This section records the density of states near the Fermi level and work function calculated for 6 films with (110) faces. All values came from PBE calculations carried out in CP2K 2026.2. The crystal structures had been relaxed with PBEsol before these calculations were made.

| crystal | crystal structure | film | DOS within 0.2 eV of the Fermi level (states/eV per atom) | work function (eV) |
|---|---|---|---|---|
| AlIr(110) | CsCl type | 10.6 Å | 0.35 | 5.180 |
| GaInSe2(110) | P4/mmm | 11.3 Å | 0.40 | 4.338 |
| VW2Si6(110) | Immm | 8.8 Å | 0.55 | 5.056 |
| CuPtO2(110) | Pmna | 9.9 Å | 0.61 | 5.084 |
| LuSe(110) | rock salt | 9.8 Å | 0.71 | 3.143 |
| TiIn(110) | P4/mmm | 6.3 Å | 1.43 | 4.085 |

No crystal in the table exceeded AlIr(110) in work function (5.180 eV), and none fell below LuSe(110) (3.143 eV). The density of states near the Fermi level and the work function generally moved in opposite directions: a higher density of states near the Fermi level mostly went with a smaller work function. Compared with GaInSe2(110), CuPtO2(110) had a higher density of states near the Fermi level, 0.61 states/eV per atom against 0.40 states/eV per atom, and yet a larger work function, 5.084 eV against 4.338 eV, contrary to the tendency.